Computed effective hole mass, effective electron mass and band gap of selected crystals of space group Amm2

I calculated the effective hole mass, effective electron mass and band gap for 12 crystals of space group Amm2 with PBEsol, using VASP, and list the results below. I expect the band gaps from PBEsol to be smaller than measured ones, as is usual for this method.

```json
[
  {"crystal": "Mg2CrMoO8", "hole mass (mₑ)": 2.47, "electron mass (mₑ)": 3.10, "band gap (eV)": 2.583},
  {"crystal": "Na3Ta2NbB2O12", "hole mass (mₑ)": 1.86, "electron mass (mₑ)": 0.64, "band gap (eV)": 2.411},
  {"crystal": "MgCd3Se2S2", "hole mass (mₑ)": 0.28, "electron mass (mₑ)": 0.12, "band gap (eV)": 1.079},
  {"crystal": "CaZnCd2O4", "hole mass (mₑ)": 0.41, "electron mass (mₑ)": 0.14, "band gap (eV)": 0.521},
  {"crystal": "ScInN2", "hole mass (mₑ)": 0.66, "electron mass (mₑ)": 0.34, "band gap (eV)": 0.734},
  {"crystal": "Mg2CdHgSeS3", "hole mass (mₑ)": 0.38, "electron mass (mₑ)": 0.16, "band gap (eV)": 1.117},
  {"crystal": "TaVP2O10", "hole mass (mₑ)": 1.29, "electron mass (mₑ)": 2.29, "band gap (eV)": 1.853},
  {"crystal": "Mg3CdS4", "hole mass (mₑ)": 0.78, "electron mass (mₑ)": 0.25, "band gap (eV)": 2.465},
  {"crystal": "Ag5S4NCl2", "hole mass (mₑ)": 0.79, "electron mass (mₑ)": 0.26, "band gap (eV)": 0.534},
  {"crystal": "Ga8As5P3", "hole mass (mₑ)": 0.14, "electron mass (mₑ)": 0.06, "band gap (eV)": 0.885},
  {"crystal": "PbPN3", "hole mass (mₑ)": 0.82, "electron mass (mₑ)": 0.27, "band gap (eV)": 0.325},
  {"crystal": "Hf2TlSbO6", "hole mass (mₑ)": 0.70, "electron mass (mₑ)": 0.36, "band gap (eV)": 2.591}
]
```

As a rule, a larger effective electron mass goes with a larger effective hole mass in this table, with some exceptions. ScInN2 and Mg3CdS4 go against this: ScInN2 has the larger effective electron mass of the two (0.34 mₑ against 0.25 mₑ), yet its effective hole mass is smaller (0.66 mₑ against 0.78 mₑ). The effective electron mass is largest for Mg2CrMoO8 and smallest for Ga8As5P3.